The following maximum atomic spin moment and Fermi velocity values were obtained from VASP calculations with rev-vdW-DF2. The set comprised 8 crystals that contain iodine.

| crystal | structure | max. spin moment of an atom (μB) | mean Fermi velocity (×10⁵ m/s) |
|---|---|---|---|
| CrPI | R3m | 2.2 | 2.401 |
| CrCuIN | R3m | 3.0 | 2.464 |
| CoI2 | R-3m | 0.9 | 2.790 |
| CoNiSbI | P3m1 | 1.7 | 2.291 |
| FeI2 | P-3m1 | 3.4 | 1.001 |
| Fe2AsI | P4mm | 2.2 | 2.921 |
| InFePI | P4mm | 1.5 | 3.461 |
| FeI2 | CdI2 type | 3.4 | 1.000 |

In most cases, the crystals with the higher Fermi velocity showed the smaller maximum atomic spin moment. The trend did not hold for CrCuIN compared with CoNiSbI. Although CrCuIN had the higher Fermi velocity (2.464 ×10⁵ m/s versus 2.291 ×10⁵ m/s), its maximum atomic spin moment (3.0 μB) was larger than that of CoNiSbI (1.7 μB).